**The ionisation energy, minimum direct gap and electron affinity of films that contain magnesium, as calculated**

For 11 films that contain magnesium, the ionisation energy, minimum direct gap and electron affinity were calculated with SCAN, using VASP 6.6.1, and are collected in the following table. The crystal structures had been relaxed with PBEsol before these calculations were made.

| crystal | crystal structure | film | ionisation energy (eV) | minimum direct gap (eV) | electron affinity (eV) |
|---|---|---|---|---|---|
| Mg2Ge(111) | antifluorite | 18.4 Å | 3.3 | 1.182 | 2.7 |
| MgO(001) | rock salt | 10.5 Å | 5.5 | 4.223 | 1.3 |
| MgGeN2(11-20) | P3m1 | 11.2 Å | 5.0 | 0.926 | 4.0 |
| MgZnO2(100) | Pmn2_1 | 9.8 Å | 6.0 | 2.603 | 3.4 |
| MgWO4(110) | I4_1/amd | 4.8 Å | 7.7 | 3.986 | 3.8 |
| Mg2OsH6(111) | Fm-3m | 3.8 Å | 5.4 | 4.231 | 1.2 |
| Mg2AsCl(11-20) | R3m | 6.5 Å | 4.7 | 0.967 | 3.8 |
| MgTa2O6(001) | P4_2/mnm | 18.4 Å | 7.8 | 3.079 | 4.8 |
| Mg2SeS(010) | Pmmn | 21.3 Å | 5.2 | 2.807 | 2.7 |
| Mg4ZnO5(100) | C2/m | 8.6 Å | 4.5 | 0.369 | 4.1 |
| MgCdS2(11-20) | P3m1 | 8.2 Å | 6.7 | 2.998 | 3.7 |

Where the minimum direct gap is larger, the ionisation energy is mostly higher too. An exception is seen with Mg2OsH6(111) and MgTa2O6(001): Mg2OsH6(111) has the larger minimum direct gap (4.231 eV against 3.079 eV), yet its ionisation energy (5.4 eV) is lower than that of MgTa2O6(001) (7.8 eV). The 5 crystals that contain oxygen have a mean ionisation energy of 6.3 eV, and the others one of 5.0 eV.